### Band gaps of crystals of four elements

Here we look at 9 crystals of four elements. Their band gaps were calculated with optB88-vdW, using SIESTA, and are given in the table. All crystal structures come from an earlier relaxation with r2SCAN. The mean atomic mass column is simply worked out from each formula.

| crystal | structure | mean atomic mass (u) | band gap (eV) |
|---|---|---|---|
| Sr3VPO8 | R3m | 36.37 | 3.80 |
| Al2In4SbN5 | Cm | 58.75 | 0.00 |
| Ba3TiSn2O9 | P-3m1 | 56.08 | 2.46 |
| Ba3Sr2CaO6 | P-62m | 60.28 | 2.68 |
| HfTiWSi6 | P2 | 64.30 | 0.00 |
| Al2Ga2SbP3 | Amm2 | 51.01 | 0.22 |
| SrNb2PbO6 | P4/mmm | 57.66 | 0.00 |
| Ga2In2AsP3 | R3m | 67.12 | 0.24 |
| Ba3HfSn2O9 | P-3m1 | 64.79 | 2.43 |

We looked for a link between the mean atomic mass and the band gap, but in this table there is no clear one.